**Calculated density and volume per atom for elemental crystals**

The table lists the density and volume per atom of 11 elemental crystals, all calculated with PBEsol+rVV10 in Quantum ESPRESSO.

| crystal | density (g/cm³) | volume per atom (Å³) |
|---|---|---|
| Pb (diamond) | 8.8 | 39.1 |
| Na (P6_3/mmc) | 1.1 | 35.0 |
| Bi (R-3m) | 10.5 | 33.1 |
| Bi (P4/mmm) | 10.8 | 32.2 |
| Pb (fcc) | 12.1 | 28.4 |
| Sb (Pm-3m) | 7.2 | 28.0 |
| Hf (fcc) | 14.1 | 21.0 |
| As (Pm-3m) | 6.5 | 19.1 |
| Ga (I4/mmm) | 6.8 | 17.0 |
| Pt (fcc) | 22.1 | 14.6 |
| Cu (Cmcm) | 9.2 | 11.5 |

We see no clear link between the volume per atom and the density here. Mean atomic mass over volume per atom gives the density. For masses in u and volumes in Å³, the conversion to g/cm³ uses a factor of 1.6605. The density is highest for Pt and lowest for Na: 22.1 g/cm³ against 1.1 g/cm³.